We computed the band gaps of 7 crystals of space group I-4m2 at the LDA level in GPAW, and the table gathers the values. Before the calculations reported here, each structure was relaxed with PBEsol. The mean atomic mass listed alongside is simply derived from each formula.

```
crystal    mean atomic mass (u)  band gap (eV)
Cd3Te2Se                 111.90          0.332
MgHg2S3                   86.94          0.429
AlIn2SbP2                 73.39          0.289
MgCd2S3                   57.55          1.495
MgZn2S3                   41.87          2.282
AlGa2P2N                  40.40          0.631
Be8Se5S3                  35.20          3.486
```

Looking at the band gap, the largest value belongs to Be8Se5S3 (3.486 eV) and the smallest to AlIn2SbP2 (0.289 eV). As a rule, though not a strict one, the mean atomic mass decreases as the band gap increases. The trend does not hold for Cd3Te2Se and AlIn2SbP2. Although the band gap of Cd3Te2Se is larger (0.332 eV versus 0.289 eV), its mean atomic mass (111.90 u) is higher than that of AlIn2SbP2 (73.39 u). The mean band gap is 1.923 eV among the 4 entries that contain sulfur and 0.417 eV among those that do not. Going down the group in the series MgZn2S3 2.282 eV, MgCd2S3 1.495 eV, MgHg2S3 0.429 eV, the band gap falls at every step.